## Table of effective electron mass and band gap for crystals that contain phosphorus

The table below lists effective electron mass and band gap for 11 crystals that contain phosphorus, calculated with PBEsol in Quantum ESPRESSO 7.5.

```
crystal        structure  electron mass (mₑ)  band gap (eV)
Al2GaIn3As3P3         Cm               0.070            0.9
Al2Ga2Sb3P         P-4m2               0.172            0.4
Al5As4P              R3m               0.315            1.3
AlGaIn2AsP3         Amm2               0.090            0.7
Al4In6SbAs8P          P1               0.036            0.4
Al4Ga4AsP7          P3m1               0.315            1.1
Li5PS4Cl2           Amm2               1.223            2.6
Al2InP3             P3m1               0.342            1.2
B2PN               I-42d               0.334            2.2
Al3Ga4P7             R3m               0.365            1.4
Al4GaP4N            Imm2               0.189            0.5
```

Crystals with a larger effective electron mass mostly have a larger band gap as well. Al2Ga2Sb3P and Al2GaIn3As3P3 do not fit this pattern. Effective electron mass is larger for Al2Ga2Sb3P (0.172 mₑ against 0.070 mₑ), while its band gap is smaller (0.4 eV against 0.9 eV). Measured band gaps are usually larger than those calculated with PBEsol.